# Change in volume per atom and distance to the site's neighbours of point defects in crystals that contain tellurium

Here we report the change in volume per atom and distance to the site's neighbours for 17 point defects in crystals that contain tellurium, all calculated with PBEsol using the unnamed code.

\begin{tabular}{lrrrr}
\hline
crystal & crystal structure & defect & change in volume (\%) & mean distance to neighbours (Å) \\
\hline
Ga2Ag2TeS3 & C2 & Br-doped, cell of 32 atoms & 2.52 & 2.76 \\
PdTe & NiAs type & 4.17\% Bi & 2.31 & 3.00 \\
ZnCu2GeTe4 & I-4 & In-doped, cell of 32 atoms & 2.25 & 2.79 \\
Zn5CdTe3Se3 & P3m1 & Br-doped, cell of 36 atoms & 2.09 & 2.73 \\
MgZnCd2TeS3 & Pm & Tl-doped, cell of 32 atoms & 1.59 & 2.79 \\
Cd2TeS & P3m1 & 16.7\% Sb, +3\% biaxial strain in the (0001) plane & 1.39 & 2.78 \\
MgTe & wurtzite & Sn-doped, cell of 48 atoms & 1.12 & 3.05 \\
ZnTe & zinc blende & 3.7\% Ga & 0.95 & 2.71 \\
AlAgTe2 & Pm & Cd-doped, cell of 32 atoms & 0.82 & 2.91 \\
ZnCdHgTe3 & P3m1 & Ga-doped, −2.4\% biaxial strain in the (0001) plane, cell of 24 atoms & 0.12 & 2.68 \\
Mg2Cd2Te3Se & C2 & 8.33\% Sb & -0.05 & 2.79 \\
Mg2CdHgTe4 & P3m1 & Ga-doped, cell of 32 atoms & -0.12 & 2.73 \\
Cu2HgSiTe4 & I-42m & Ag-doped, cell of 40 atoms & -0.77 & 2.73 \\
Cd3Hg3Te5S & Cm & Au-doped, cell of 36 atoms & -1.07 & 2.65 \\
Hg4TeSe3 & P3m1 & Ag-doped, cell of 32 atoms & -1.15 & 2.66 \\
MgCu2GeTe4 & I-42m & 5\% As & -1.39 & 2.42 \\
Zn2HgTe2Se & Cm & Ag-doped, +4.5\% biaxial strain in the (10-10) plane, cell of 24 atoms & -1.57 & 2.67 \\
\hline
\end{tabular}

Crystals with a larger distance to the site's neighbours mostly have a larger change in volume per atom as well. The tendency does not hold for Sn-doped MgTe and Br-doped Ga2Ag2TeS3. Although Sn-doped MgTe has a larger distance to the site's neighbours (3.05 Å, against 2.76 Å for Br-doped Ga2Ag2TeS3), its change in volume per atom of 1.12 % is smaller than the 2.52 % of Br-doped Ga2Ag2TeS3. One more exception comes from Cd-doped AlAgTe2 and Br-doped Zn5CdTe3Se3. Although Cd-doped AlAgTe2 has the larger distance to the site's neighbours, 2.91 Å compared with 2.73 Å, its change in volume per atom of 0.82 % is smaller than the 2.09 % of Br-doped Zn5CdTe3Se3. The table's largest distance to the site's neighbours belongs to Sn-doped MgTe (3.05 Å), its smallest to MgCu2GeTe4 with 5% As (2.42 Å). Averaged over the 3 crystals that contain copper, the distance to the site's neighbours comes to 2.65 Å. The other crystals give a mean of 2.78 Å.